For 7 crystals that contain vanadium, the following table gives the formation energy and volume per atom. All values were calculated with HSE06, using the unnamed plane-wave code.

| crystal | formation energy (eV/atom) | volume per atom (Å³) |
|---|---|---|
| V2GaC (R3m) | −0.628 | 11.53 |
| TaV2 (cubic Laves) | −0.169 | 14.75 |
| V6SiSn (Pm-3) | −0.318 | 13.73 |
| HfV3Co4 (Im-3m) | −0.322 | 13.43 |
| VRh3 (Cu3Au type) | −0.502 | 13.21 |
| V3Ru (Cmcm) | −0.424 | 12.94 |
| ZrV2C (Cmcm) | −0.423 | 12.69 |

Of all the crystals listed, TaV2 has the highest formation energy (−0.169 eV/atom) and V2GaC the lowest (−0.628 eV/atom). There is a tendency for formation energy and volume per atom to go together: a higher formation energy generally comes with a larger volume per atom. Compare ZrV2C with VRh3. The formation energy of ZrV2C is −0.423 eV/atom, that of VRh3 −0.502 eV/atom, and yet the volume per atom of ZrV2C (12.69 Å³) is smaller than that of VRh3 (13.21 Å³).